Each row is one of 9 tellurium-doped crystals, and the columns give the distance to the site's neighbours and change in volume per atom. The numbers are calculated, using SevenNet-0+D3(BJ) as implemented in SevenNet 0.13.0.

| crystal | crystal structure | defect | mean distance to neighbours (Å) | change in volume (%) |
|---|---|---|---|---|
| Al2AsP | P-4m2 | Te-doped, cell of 32 atoms | 2.67 | 1.77 |
| Al4Ga4Sb5As3 | Cm | Te-doped, cell of 32 atoms | 2.70 | 0.01 |
| W2Se3S | P-6m2 | Te-doped, cell of 36 atoms | 2.72 | 1.09 |
| Ta2PdBr3N3 | Cm | Te-doped, cell of 27 atoms | 2.81 | 0.13 |
| Al3In2Sb2As3 | R3m | Te-doped, cell of 30 atoms | 2.82 | 0.21 |
| AlIn2AsP2 | P3m1 | Te-doped, cell of 24 atoms | 2.85 | 2.09 |
| Sn2SeS3 | P3m1 | Te-doped, cell of 24 atoms | 2.88 | 2.09 |
| LaClO | P4/nmm | Te-doped, cell of 24 atoms | 3.53 | 2.08 |
| CsCl | rock salt | Te-doped, cell of 32 atoms | 3.58 | 2.76 |

Of all the crystals here, Te-doped CsCl has the largest change in volume per atom, at 2.76 %, and Te-doped Al4Ga4Sb5As3 has the smallest, at 0.01 %. If you sort by distance to the site's neighbours, the change in volume per atom tends to climb along with it. It is a tendency, not a strict rule. One pair that breaks the pattern is Te-doped Ta2PdBr3N3 and Te-doped Al2AsP. The distance to the site's neighbours of Te-doped Ta2PdBr3N3 is 2.81 Å and that of Te-doped Al2AsP is 2.67 Å, yet the change in volume per atom of Te-doped Ta2PdBr3N3, 0.13 %, is smaller than the 1.77 % of Te-doped Al2AsP. Te-doped Al3In2Sb2As3 (2.82 Å) and Te-doped AlIn2AsP2 (2.85 Å) are close in distance to the site's neighbours. In change in volume per atom they are clearly apart, at 0.21 % and 2.09 %.